This table reports calculated change in volume per atom and distance to the site's neighbours for 8 niobium-doped crystals that contain nitrogen. The calculations used PET-OMat-S in UPET 0.3.1.

| crystal | crystal structure | defect | change in volume (%) | mean distance to neighbours (Å) |
|---|---|---|---|---|
| TiMoN2 | P-3m1 | Nb-doped, cell of 36 atoms | 0.818 | 2.183 |
| HfTi3C2N2 | Pm | Nb-doped, cell of 32 atoms | 0.912 | 2.197 |
| Zr3HfN4 | Cmmm | Nb-doped, cell of 32 atoms | −0.326 | 2.308 |
| TiTaCN | R3m | Nb-doped, cell of 28 atoms | 0.085 | 2.235 |
| Re3N | Amm2 | Nb-doped, +3% biaxial strain in the (11-20) plane, cell of 32 atoms | 0.341 | 2.837 |
| ZrTiN2 | R-3m | Nb-doped, cell of 28 atoms | −0.709 | 2.275 |
| TaMoN2 | P-6m2 | Nb-doped, cell of 36 atoms | 0.070 | 2.238 |
| TiN | I4/mmm | Nb-doped, +2.25% biaxial strain in the (001) plane, cell of 32 atoms | 0.517 | 2.202 |

With 2.837 Å, Nb-doped Re3N shows the largest distance to the site's neighbours of the crystals listed, whereas Nb-doped TiMoN2 shows the smallest distance to the site's neighbours, 2.183 Å. Crystals with a larger distance to the site's neighbours tend to have a smaller change in volume per atom. Nb-doped Re3N and Nb-doped ZrTiN2 depart from this tendency. Nb-doped Re3N has the larger distance to the site's neighbours (2.837 Å against 2.275 Å), yet its change in volume per atom (0.341 %) is larger than that of Nb-doped ZrTiN2 (−0.709 %). A mean distance to the site's neighbours of 2.218 Å is found for the 5 crystals that contain titanium, against 2.461 Å for the rest.